This table gives the volume per atom and density of 10 crystals that contain calcium. The values come from PBEsol calculations run in GPAW 26.7.0. The column with the mean atomic mass comes from the formula alone.

| crystal | structure | mean atomic mass (u) | volume per atom (Å³) | density (g/cm³) |
|---|---|---|---|---|
| CaLi2 | I4_1/amd | 17.99 | 27.3 | 1.09 |
| CaZnSeS | P3m1 | 54.12 | 26.0 | 3.46 |
| CaMgSi | half-Heusler | 30.82 | 24.9 | 2.05 |
| Ca2MgPd2 | Immm | 63.46 | 22.1 | 4.76 |
| Ca2CdPd2 | Immm | 81.08 | 22.1 | 6.10 |
| CaGa2S4 | Cccm | 43.97 | 21.5 | 3.39 |
| CaZn2Cu3 | Cmmm | 60.25 | 15.4 | 6.48 |
| CaTaFe4 | F-43m | 74.07 | 13.8 | 8.93 |
| Ca3Zr2HfO9 | Cmmm | 41.68 | 13.7 | 5.06 |
| Ca2SnO4 | Pbam | 37.55 | 12.9 | 4.82 |

As a rule, a larger volume per atom comes with a lower density. The trend is clear but not strict. CaZn2Cu3 and Ca2SnO4 go against this tendency. CaZn2Cu3 has the larger volume per atom of the two (15.4 Å³ against 12.9 Å³). Yet its density is higher (6.48 g/cm³ against 4.82 g/cm³). A larger volume per atom would lower the density of CaZn2Cu3. Heavier atoms raise it again. The mean atomic mass is 60.25 u for CaZn2Cu3 and 37.55 u for Ca2SnO4. The mass wins, and CaZn2Cu3 is the denser of the two. CaTaFe4 and Ca3Zr2HfO9 agree closely in volume per atom, with 13.8 Å³ and 13.7 Å³. They differ clearly in density, with 8.93 g/cm³ and 5.06 g/cm³. The largest value of the volume per atom is 27.3 Å³, for CaLi2. The smallest is 12.9 Å³, for Ca2SnO4.